### Calculated values of effective hole mass, band gap and effective electron mass, crystals that contain zinc

The following 8 crystals that contain zinc were calculated with rSCAN in VASP. The table gives their effective hole mass, band gap and effective electron mass. Geometries come from a prior relaxation with r2SCAN.

```
crystal       structure  hole mass (mₑ)  band gap (eV)  electron mass (mₑ)
Ca3ZnF8           Pm-3m           3.002            5.8               0.571
CaZn3F8           Pm-3m           2.139            4.6               0.452
CaZn6CdS8         P-42m           0.559            2.4               0.202
Mg3Zn2Cd3Se8         Pm           0.412            1.7               0.145
Mg3Zn2Cd3Te8         Pm           0.342            1.6               0.132
Zn5HgSe6             Pm           0.269            1.1               0.100
Zn5HgTe6             Pm           0.214            1.2               0.090
ZnCd3HgTe4Se       C222           0.160            0.7               0.064
```

The order of the crystals is identical whether they are sorted by effective hole mass or by effective electron mass. Of the crystals in the table, Ca3ZnF8 has the largest effective electron mass, at 0.571 mₑ, and ZnCd3HgTe4Se has the smallest effective electron mass, at 0.064 mₑ.